## Computed band gap and maximum atomic spin moment of single layers that contain bromine

Calculated values (LDA, GPAW) of the band gap and maximum atomic spin moment are listed for 8 single layers that contain bromine. Structures: relaxed with rev-vdW-DF2 before these calculations.

```json
[
  {"crystal": "MnZnBr4", "band gap (eV)": 1.132, "max. spin moment of an atom (μB)": 4.258},
  {"crystal": "FeBr2", "band gap (eV)": 0.000, "max. spin moment of an atom (μB)": 3.342},
  {"crystal": "CrBr3", "band gap (eV)": 1.344, "max. spin moment of an atom (μB)": 2.747},
  {"crystal": "CrCoS2Br2", "band gap (eV)": 0.000, "max. spin moment of an atom (μB)": 2.584},
  {"crystal": "FeBr3", "band gap (eV)": 0.000, "max. spin moment of an atom (μB)": 3.605},
  {"crystal": "VFeBr6", "band gap (eV)": 0.000, "max. spin moment of an atom (μB)": 3.452},
  {"crystal": "CrGaS2Br2", "band gap (eV)": 0.250, "max. spin moment of an atom (μB)": 2.667},
  {"crystal": "CrSBr", "band gap (eV)": 0.282, "max. spin moment of an atom (μB)": 2.711}
]
```

Sorting by maximum atomic spin moment gives no clear order in the band gap. Average maximum atomic spin moment of the 4 crystals that contain chromium: 2.677 μB. Of the others: 3.664 μB.

CrBr3 and CrSBr: maximum atomic spin moment 2.747 μB and 2.711 μB, band gap 1.344 eV and 0.282 eV. Almost equal in the one, clearly apart in the other. Of all entries, MnZnBr4 has the largest maximum atomic spin moment and CrCoS2Br2 the smallest: 4.258 μB and 2.584 μB.